**Table of formation energy, density, effective hole mass and minimum direct gap for crystals of space group Pm**

This table holds the formation energy, density, effective hole mass and minimum direct gap of 13 crystals of space group Pm. The numbers come from PBEsol calculations run in VASP.

| crystal | formation energy (eV/atom) | density (g/cm³) | hole mass (mₑ) | minimum direct gap (eV) |
|---|---|---|---|---|
| Sr2SeSO6 | -2.1471 | 4.4 | 2.72 | 3.7 |
| TaNbAs2O10 | -1.8852 | 6.0 | 1.87 | 1.3 |
| HfSi2GeO8 | -2.6569 | 6.4 | 1.58 | 1.9 |
| TiCdH2O4 | -1.8802 | 5.0 | 1.08 | 2.6 |
| AlGaB4N6 | -0.9226 | 4.1 | 0.81 | 2.7 |
| ScAl4Ga3N8 | -1.1750 | 4.4 | 0.80 | 3.0 |
| CsRbGe2I6 | -0.9700 | 4.5 | 0.72 | 2.3 |
| MgZnSn2O4 | -1.5124 | 5.6 | 0.64 | 1.6 |
| Sc4AlIn3N8 | -1.0927 | 6.1 | 0.48 | 1.2 |
| MgZn4Hg3S8 | -0.6182 | 5.4 | 0.33 | 0.7 |
| Zn8Cd2TeSeS8 | -0.6782 | 4.7 | 0.31 | 0.6 |
| Al3Ga2InP6 | -0.4463 | 3.4 | 0.31 | 1.4 |
| Mg3CdHgSe4S | -0.8962 | 4.6 | 0.26 | 0.6 |

As a rule, a larger effective hole mass comes with a lower formation energy. There may be exceptions. Compare AlGaB4N6 (effective hole mass 0.81 mₑ, formation energy -0.9226 eV/atom) with MgZnSn2O4 (effective hole mass 0.64 mₑ, formation energy -1.5124 eV/atom). AlGaB4N6 has the larger effective hole mass, yet the higher formation energy. MgZn4Hg3S8 and Mg3CdHgSe4S are also an exception. MgZn4Hg3S8 has the larger effective hole mass (0.33 mₑ against 0.26 mₑ). But its formation energy is higher: -0.6182 eV/atom against -0.8962 eV/atom.